**Crystals of space group P-3m1: elastic constant C11 and volume per atom**

9 crystals of space group P-3m1. Columns: elastic constant C11 and volume per atom. Values calculated with SevenNet-0, run in SevenNet.

```
crystal	C11 (GPa)	volume per atom (Å³)
Ba2TiNbTe6	41	32.233
Ba2TiNbSe6	46	26.759
Ba2TiNbS6	67	23.719
Co2NiSn6	119	20.395
CuPdSn2	100	20.026
FeNiTe2	116	18.182
Co2PdSi6	175	13.935
ScAlCu2O4	188	11.595
TaMoC2	410	11.232
```

Where the elastic constant C11 is higher, the volume per atom is mostly smaller. Exception: Co2NiSn6 has the higher elastic constant C11 (119 GPa vs 100 GPa for CuPdSn2), but its volume per atom is larger (20.395 Å³ vs 20.026 Å³). The 3 crystals that contain barium average 51 GPa in elastic constant C11. The others average 185 GPa. Ba2TiNbS6 67 GPa, Ba2TiNbSe6 46 GPa, Ba2TiNbTe6 41 GPa. Elastic constant C11 decreases with each step down the group. Calculations like these say nothing about whether each crystal can actually be made. Some of them exist only on paper.